The following table contains the calculated outward shift of the neighbours, maximum shift of a host atom and defect formation energy for 7 sulfur vacancies. All values were obtained with rev-vdW-DF2 in VASP 6.6.1.

| crystal | crystal structure | defect | mean outward shift of neighbours (Å) | max. shift of a host atom (Å) | defect formation energy (eV) |
|---|---|---|---|---|---|
| Zr2HfSe3S3 | P3m1 | S vacancy (site 1 of 3), cell of 35 atoms | 0.08 | 0.08 | 4.38 |
| TaWS4 | P-6m2 | S vacancy (next to 3 W), cell of 23 atoms | -0.03 | 0.04 | 3.73 |
| ZrSeS | P3m1 | S vacancy, cell of 26 atoms | 0.33 | 0.33 | 3.58 |
| W2SeS3 | P3m1 | S vacancy (site 2 of 3), cell of 23 atoms | -0.05 | 0.06 | 3.46 |
| Mo4Se5S3 | P3m1 | S vacancy (site 1 of 3), cell of 35 atoms | 0.02 | 0.10 | 3.39 |
| PdS2 | Pbca | S vacancy, cell of 23 atoms | -0.12 | 0.38 | 1.53 |
| ZnCdHgS3 | C2 | S vacancy (site 2 of 4), cell of 23 atoms | -0.25 | 1.64 | 1.28 |

The maximum shift of a host atom was largest for the S vacancy in ZnCdHgS3 (1.64 Å) and smallest for the S vacancy in TaWS4 (0.04 Å). Crystals with a higher defect formation energy generally had a smaller maximum shift of a host atom, although the trend was not strict. Compared with the S vacancy in TaWS4, the S vacancy in Zr2HfSe3S3 had a higher defect formation energy (4.38 eV against 3.73 eV) but a larger maximum shift of a host atom (0.08 Å against 0.04 Å), contrary to the trend. For the 4 crystals that contain selenium, the maximum shift of a host atom averaged 0.14 Å. The other crystals averaged 0.69 Å.